**Calculated elastic constant C44, volume per atom, elastic constant C11 and maximum zone-centre phonon frequency without LO shift of crystals that contain silver**

Values of elastic constant C44, volume per atom, elastic constant C11 and maximum zone-centre phonon frequency without LO shift were computed with EAM in LAMMPS for 17 crystals that contain silver. They are listed below.

```
crystal     structure  C44 (GPa)  volume per atom (Å³)  C11 (GPa)  max. phonon at Γ, no LO shift (cm⁻¹)
CoAg2Pb       Heusler      24.62                  18.8         94                                 134.9
Ta4Ag          I4/mmm      82.82                  18.2        228                                 156.2
TaAg3      Cu3Au type      64.77                  17.1         93                                 183.0
Ag6Au             R-3      27.49                  17.0        160                                 164.0
Ag3Pt        P6_3/mmc      30.82                  16.1        204                                 198.8
Ag3Au2Pd3        P4mm      54.34                  16.0        174                                 181.7
CuAg3          I4/mmm      54.58                  16.0        142                                 187.1
AlCuAg           I4mm      37.00                  15.7         82                                 248.7
Ag5Pt3           R-3m      42.94                  15.5        277                                 222.7
TiTaCu2Ag        I4mm      64.50                  15.3        192                                 267.1
Ni2Cu3Ag3       P-6m2      12.57                  14.9        145                                 249.2
CoCuAg2        P4/mmm      65.21                  14.6        206                                 225.1
CoNi3Ag4          R3m      36.88                  14.4        193                                 258.6
CoAg        CsCl type      73.10                  14.2        107                                 211.1
Co3Ag2           R-3m      44.36                  13.7        230                                 290.8
Co2CuAg          P3m1      34.06                  13.0        193                                 285.2
Co5CuAg2         P3m1      37.41                  12.9        210                                 305.0
```

The volume per atom and the maximum zone-centre phonon frequency without LO shift tend to change in opposite directions: crystals with a larger volume per atom mostly have a lower maximum zone-centre phonon frequency without LO shift. This does not hold for TiTaCu2Ag and CoAg: TiTaCu2Ag has the larger volume per atom of the two, 15.3 Å³ compared with 14.2 Å³, while its maximum zone-centre phonon frequency without LO shift of 267.1 cm⁻¹ is higher than the 211.1 cm⁻¹ of CoAg. Separating the 3 crystals that contain tantalum from the others gives mean volumes per atom of 16.9 Å³ and 15.2 Å³, respectively. With 18.8 Å³, CoAg2Pb has the largest volume per atom in the table, while Co5CuAg2 has the smallest, 12.9 Å³.